Table of net spin moment per atom, volume per atom and band gap on the k-point mesh for crystals of space group Cm

For 9 crystals of space group Cm, net spin moment per atom, volume per atom and band gap on the k-point mesh were calculated with PBE+U in VASP 6.6.1 and are given in the table. A gap below 0.1 eV counts as zero.

| crystal | net moment per atom (μB) | volume per atom (Å³) | gap on the k-point mesh (eV) |
|---|---|---|---|
| La3Eu3Al22 | 0.75 | 21.2 | 0.00 |
| K2Na6Mn5O10 | 0.74 | 15.8 | 0.00 |
| Ca9EuZn5As10 | 0.28 | 24.0 | 0.60 |
| LiGa3Ni2O8 | 0.14 | 10.4 | 1.06 |
| MgZn8NiO10 | 0.10 | 12.3 | 0.60 |
| Rb2Co2O3F2 | 0.00 | 19.0 | 1.32 |
| Sr3CaCo2O6 | 0.00 | 14.6 | 1.89 |
| Li5VO4F | 0.00 | 9.4 | 1.95 |
| RbVAlO4 | 0.00 | 17.7 | 1.76 |

Where the net spin moment per atom was larger, the band gap on the k-point mesh was mostly smaller. Against this tendency, LiGa3Ni2O8 had a larger net spin moment per atom than MgZn8NiO10 (0.14 μB and 0.10 μB) but a larger band gap on the k-point mesh (1.06 eV and 0.60 eV).